# Calculated surface energy, electron affinity, ionisation energy and band gap for films that contain potassium

Here you find 14 films that contain potassium, each with its surface energy, electron affinity, ionisation energy and band gap. These numbers come from PBEsol calculations run in Quantum ESPRESSO.

```
crystal	crystal structure	film	surface energy (J/m²)	electron affinity (eV)	ionisation energy (eV)	band gap (eV)
KClO4(001)	Pnma	3.6 Å	0.113	1.67	7.308	5.639
K4TeSe(11-20)	R-3m	5.6 Å	0.215	1.70	3.606	1.907
KMgAs(11-20)	P6_3mc	6.7 Å	0.459	3.04	3.791	0.750
KH2N(100)	P4_2/ncm	5.0 Å	0.108	1.42	3.458	2.036
K4ZnAs2(11-20)	R-3m	5.7 Å	0.252	1.58	2.131	0.556
KCdSb(100)	P4/nmm	4.8 Å	0.366	2.41	2.947	0.538
KIO3(010)	P2_1/m	6.4 Å	0.196	2.62	6.641	4.022
KTlBr2(11-20)	P-3m1	6.8 Å	0.202	2.53	5.410	2.879
KSn2AsBr2(11-20)	P-6m2	8.3 Å	0.257	3.53	4.044	0.510
KHgSb(11-20)	P6_3/mmc	7.2 Å	0.379	3.64	3.865	0.228
KNaI2(11-20)	R-3m	9.4 Å	0.190	2.12	5.551	3.433
KH(110)	rock salt	7.9 Å	0.325	0.87	3.401	2.528
KCl(001)	rock salt	12.5 Å	0.130	1.22	6.244	5.029
KHF2(100)	I4/mcm	11.2 Å	0.236	1.42	8.312	6.896
```

On the whole, a higher surface energy tends to come with a smaller band gap. This does not hold for KHF2(100) and KH2N(100). The surface energy of KHF2(100) is higher (0.236 J/m² against 0.108 J/m²), but its band gap of 6.896 eV is larger than the 2.036 eV of KH2N(100). The surface energy is highest for KMgAs(11-20) (0.459 J/m²) and lowest for KH2N(100) (0.108 J/m²).